**Calculated Young's modulus and formation energy of crystals that contain mercury**

The following values of Young's modulus and formation energy were calculated for 8 crystals that contain mercury with r2SCAN, using VASP.

```json
[
  {"crystal": "Hg3PbTe4", "structure": "P-43m", "Young's modulus (GPa)": 9.41, "formation energy (eV/atom)": -0.17},
  {"crystal": "GaHgSbS", "structure": "R3m", "Young's modulus (GPa)": 66.54, "formation energy (eV/atom)": -0.29},
  {"crystal": "CdHg4Se5", "structure": "Imm2", "Young's modulus (GPa)": 38.05, "formation energy (eV/atom)": -0.34},
  {"crystal": "GaAgHg2S4", "structure": "I-42m", "Young's modulus (GPa)": 47.10, "formation energy (eV/atom)": -0.41},
  {"crystal": "YHg", "structure": "R-3m", "Young's modulus (GPa)": 65.16, "formation energy (eV/atom)": -0.47},
  {"crystal": "MgHg3Se2S2", "structure": "R3m", "Young's modulus (GPa)": 41.42, "formation energy (eV/atom)": -0.54},
  {"crystal": "Cd2HgS3", "structure": "P3m1", "Young's modulus (GPa)": 44.87, "formation energy (eV/atom)": -0.59},
  {"crystal": "Cd5HgSe6", "structure": "P31m", "Young's modulus (GPa)": 39.85, "formation energy (eV/atom)": -0.66}
]
```

The highest formation energy in the table belongs to Hg3PbTe4, at −0.17 eV/atom. The lowest formation energy belongs to Cd5HgSe6, at −0.66 eV/atom. In these data, the Young's modulus gives no clear indication of the formation energy. The mean formation energy is −0.53 eV/atom among the 3 crystals that contain cadmium and −0.38 eV/atom among the others.